For this entry we calculated the density, lattice thermal conductivity at 300 K and maximum zone-centre phonon frequency without LO shift of 11 crystals that contain beryllium, using r2SCAN as implemented in the unnamed code.

| crystal | structure | density (g/cm³) | lattice thermal conductivity at 300 K (W/(m K)) | max. phonon at Γ, no LO shift (cm⁻¹) |
|---|---|---|---|---|
| BeCd5Te4Se2 | P3m1 | 5.54 | 3.19 | 451.38 |
| BeCdTeSe | Pmm2 | 5.35 | 8.56 | 458.33 |
| ZnBeTe2 | Pmc2_1 | 5.37 | 16.36 | 464.20 |
| ZnBeSe2 | Pmc2_1 | 4.86 | 18.43 | 518.07 |
| ZnBeSe2 | Pmn2_1 | 4.87 | 17.81 | 534.57 |
| BeHg2S3 | Imm2 | 6.55 | 1.46 | 534.84 |
| BeGeAs2 | I-42d | 4.86 | 44.74 | 542.51 |
| BeCd2Se3 | P3m1 | 5.25 | 2.05 | 546.66 |
| ZnBeS2 | I-42d | 3.42 | 19.80 | 557.15 |
| ZnBeS2 | Pmc2_1 | 3.41 | 22.69 | 575.44 |
| Zn3Be2SeS4 | I-4m2 | 3.88 | 22.68 | 593.44 |

The lattice thermal conductivity at 300 K and the density mostly move in opposite directions here, with a few crystals out of step. For BeGeAs2 and ZnBeS2 (I-42d) the rule breaks down. The lattice thermal conductivity at 300 K is 44.74 W/(m K) for BeGeAs2 and 19.80 W/(m K) for ZnBeS2 (I-42d), while the density is 4.86 g/cm³ for BeGeAs2 and 3.42 g/cm³ for ZnBeS2 (I-42d), so the density of BeGeAs2 is higher. Each step down the group in ZnBeS2 (Pmc2_1) 22.69 W/(m K), ZnBeSe2 (Pmc2_1) 18.43 W/(m K), ZnBeTe2 16.36 W/(m K) brings a lower value of the lattice thermal conductivity at 300 K.